Here we list 11 point defects in crystals that contain indium together with their outward shift of the neighbours and maximum shift of a host atom. The values are results of PBEsol calculations that we run in VASP.

| crystal | crystal structure | defect | mean outward shift of neighbours (Å) | max. shift of a host atom (Å) |
|---|---|---|---|---|
| Al2Ga3InN6 | P3m1 | Ga vacancy (site 3 of 3), cell of 35 atoms | 0.229 | 0.23 |
| Al3InO6 | Cm | Al vacancy (site 1 of 3), cell of 29 atoms | 0.210 | 0.34 |
| In4AsP3 | Amm2 | In-on-P antisite (site 2 of 2), cell of 32 atoms | 0.173 | 0.24 |
| Al2GaInO6 | R3 | In-on-Al antisite (site 2 of 2), cell of 40 atoms | 0.165 | 0.23 |
| ZnAlInO4 | Imma | Zn-on-Al antisite, cell of 28 atoms | 0.122 | 0.13 |
| GaIn3N4 | P3m1 | N vacancy (site 1 of 4), cell of 31 atoms | −0.070 | 0.08 |
| Al3In3As2N4 | P3m1 | N vacancy (site 3 of 4), cell of 35 atoms | −0.078 | 0.14 |
| AlInO3 | P6_3/mmc | Al-on-In antisite, cell of 30 atoms | −0.188 | 0.19 |
| GaInSbP | Pmm2 | P-on-Sb antisite, cell of 32 atoms | −0.198 | 0.20 |
| YAl2InN4 | P-42m | Al-on-Y antisite, cell of 32 atoms | −0.251 | 0.25 |
| Al2In4Sb5P | P3m1 | Al vacancy (next to 3 P and 1 Sb), cell of 35 atoms | −0.379 | 1.91 |

In this table, maximum shift of a host atom and outward shift of the neighbours show no clear relation.